**Point defects in crystals that contain oxygen: maximum gap near the Fermi level and distance to the site's neighbours**

We consider 8 point defects in crystals that contain oxygen. Their maximum gap near the Fermi level and distance to the site's neighbours were calculated with VASP 6.6.1 at the PBEsol level and are listed below.

| crystal | crystal structure | defect | max. gap near the Fermi level (eV) | mean distance to neighbours (Å) |
|---|---|---|---|---|
| AlCuO2 | P6_3/mmc | Zn-doped, cell of 32 atoms | 1.181 | 1.9650 |
| SiO2 | C2 | 25% Al | 5.367 | 1.7484 |
| ZrO2 | I4_1/amd | Cl-doped, cell of 30 atoms | 3.760 | 2.5215 |
| Ta2O5 | Pmmn | 10% N | 0.700 | 1.9379 |
| LiInO2 | I4_1/amd | 25% Mg | 1.377 | 2.1350 |
| Cd2SnO4 | Pbam | Sb-doped, cell of 28 atoms | 0.270 | 2.0456 |
| Ca4As2O | I4/mmm | 25% Sn | 0.756 | 3.2275 |
| Zr4HfO10 | I4/mmm | 25% Y | 3.194 | 2.2976 |

In this table, the distance to the site's neighbours and the maximum gap near the Fermi level show no clear relation. The distance to the site's neighbours is largest for Ca4As2O with 25% Sn, at 3.2275 Å, and smallest for SiO2 with 25% Al, at 1.7484 Å.